The data set covers 6 crystals of space group P2/m. Their Young's modulus, mean nearest-neighbour distance and maximum zone-centre phonon frequency without LO shift are computed values, from MEAM calculations run in LAMMPS 22 Jul 2025.

```
crystal	Young's modulus (GPa)	mean nearest-neighbour distance (Å)	max. phonon at Γ, no LO shift (cm⁻¹)
Fe7Co	214	2.4636	296
MnFe7	213	2.4760	273
MnFe3	206	2.4775	272
Fe7Co6Ni	202	2.4682	300
Mn3Co2Ni7	194	2.5019	307
NiPt7	190	2.7030	206
```

As a rule, though not without exception, a higher Young's modulus is accompanied by a smaller mean nearest-neighbour distance in this set. One counter-example is MnFe7, whose Young's modulus of 213 GPa is higher than the 202 GPa of Fe7Co6Ni. Even so, its mean nearest-neighbour distance is larger, at 2.4760 Å compared with 2.4682 Å. The mean Young's modulus is 195 GPa for the 3 crystals that contain nickel and 211 GPa for those that do not. The values of Young's modulus span from 190 GPa (NiPt7) up to 214 GPa (Fe7Co).